Computed densities of states near the Fermi level for a set of crystals of three elements

Calculated values of the densities of states near the Fermi level are presented for 8 crystals of three elements. The calculations were carried out with VASP 6.6.1 at the r2SCAN+rVV10 level. The geometries used here were obtained from earlier relaxations with r2SCAN. The mean atomic mass listed in the table is obtained from the composition alone and not from the calculations.

```
crystal,DOS within 0.2 eV of the Fermi level (states/eV per atom),mean atomic mass (u)
NbCo6Mo (P4/mmm),0.887,67.81
FeCo3Ni (R3m),0.794,58.27
TiMoN (I4_1md),0.686,52.61
Mg3Cu3P4 (P-43m),0.499,38.74
V2Pd4Si3 (Amm2),0.417,67.98
LaPt3B (P6/mmm),0.388,146.99
In2AgAu3 (C2/m),0.264,154.74
TiPbS3 (cubic perovskite),0.219,70.25
```

NbCo6Mo shows the highest density of states near the Fermi level of the set (0.887 states/eV per atom). At the other end lies TiPbS3, with 0.219 states/eV per atom. A higher density of states near the Fermi level is, for the most part, accompanied by a lower mean atomic mass. One exception is NbCo6Mo relative to Mg3Cu3P4. The density of states near the Fermi level is 0.887 states/eV per atom for NbCo6Mo and 0.499 states/eV per atom for Mg3Cu3P4, but the mean atomic mass of NbCo6Mo, 67.81 u, is higher than the 38.74 u of Mg3Cu3P4.